Below are the calculated maximum atomic spin moment and maximum gap near the Fermi level of 12 point defects in crystals that contain silicon. All values were obtained with PBEsol in ABINIT.

\begin{tabular}{lrrrr}
\hline
crystal & crystal structure & defect & max. spin moment of an atom (μB) & max. gap near the Fermi level (eV) \\
\hline
Li2SiO3 & Cmc2\_1 & Li-on-Si antisite, cell of 36 atoms & 1.01 & 4.8 \\
HfSiO4 & F-43m & Ga-doped, cell of 24 atoms & 0.09 & 4.7 \\
SiO2 & rutile & 25\% N & 0.69 & 3.6 \\
LiInSi2O6 & C2/c & Al-doped, cell of 40 atoms & 0.28 & 3.6 \\
Si5GeN8 & Pm & S-doped, cell of 28 atoms & 0.12 & 2.4 \\
Si3GeO8 & C2/m & 12.5\% N & 0.40 & 2.3 \\
Si3Ge3N8 & P3 & N vacancy (site 3 of 8), cell of 27 atoms & 0.11 & 2.2 \\
ScInSi2O7 & C2 & N-doped, cell of 33 atoms & 0.36 & 2.1 \\
Mg2SiGeN4 & Pc & Bi-doped, cell of 32 atoms & 0.23 & 1.5 \\
SnSiO4 & Cmmm & N-doped, cell of 24 atoms & 0.63 & 1.4 \\
SiSeS & P1 & 25\% P & 0.18 & 1.3 \\
ZrSiC2 & P6\_3mc & 25\% Sc, +1\% biaxial strain in the (0001) plane & 0.31 & 0.7 \\
\hline
\end{tabular}

The Li-on-Si antisite in Li2SiO3 shows the largest maximum atomic spin moment, 1.01 μB, while Ga-doped HfSiO4 shows the smallest maximum atomic spin moment, 0.09 μB. In these data, the maximum gap near the Fermi level gives no clear indication of the maximum atomic spin moment. Averaged over the 7 crystals that contain oxygen, the maximum atomic spin moment is 0.49 μB, against 0.19 μB for the rest.